Below are 8 sheets that contain manganese with their maximum atomic spin moment, mean nearest-neighbour distance and band gap, each calculated in GPAW using LDA.

```json
[
  {"crystal": "MnGe2Te4", "max. spin moment of an atom (μB)": 2.594, "mean nearest-neighbour distance (Å)": 2.68, "band gap (eV)": 0.000},
  {"crystal": "MnGe2Se4", "max. spin moment of an atom (μB)": 2.608, "mean nearest-neighbour distance (Å)": 2.49, "band gap (eV)": 0.000},
  {"crystal": "MnGe2S4", "max. spin moment of an atom (μB)": 2.409, "mean nearest-neighbour distance (Å)": 2.35, "band gap (eV)": 0.000},
  {"crystal": "MnSnP2Se6", "max. spin moment of an atom (μB)": 3.902, "mean nearest-neighbour distance (Å)": 2.32, "band gap (eV)": 0.466},
  {"crystal": "MnSnP2Se5S", "max. spin moment of an atom (μB)": 3.913, "mean nearest-neighbour distance (Å)": 2.27, "band gap (eV)": 0.460},
  {"crystal": "MnSnP2Se4S2", "max. spin moment of an atom (μB)": 3.922, "mean nearest-neighbour distance (Å)": 2.24, "band gap (eV)": 0.490},
  {"crystal": "MnSnP2SeS5", "max. spin moment of an atom (μB)": 3.953, "mean nearest-neighbour distance (Å)": 2.18, "band gap (eV)": 0.587},
  {"crystal": "MnSnP2S6", "max. spin moment of an atom (μB)": 3.960, "mean nearest-neighbour distance (Å)": 2.17, "band gap (eV)": 0.669}
]
```

Crystals with a larger band gap tend to have a larger maximum atomic spin moment as well. Compare MnSnP2Se6 with MnSnP2Se5S: the band gap of MnSnP2Se6 is larger at 0.466 eV (against 0.460 eV), but its maximum atomic spin moment of 3.902 μB is smaller than the 3.913 μB of MnSnP2Se5S.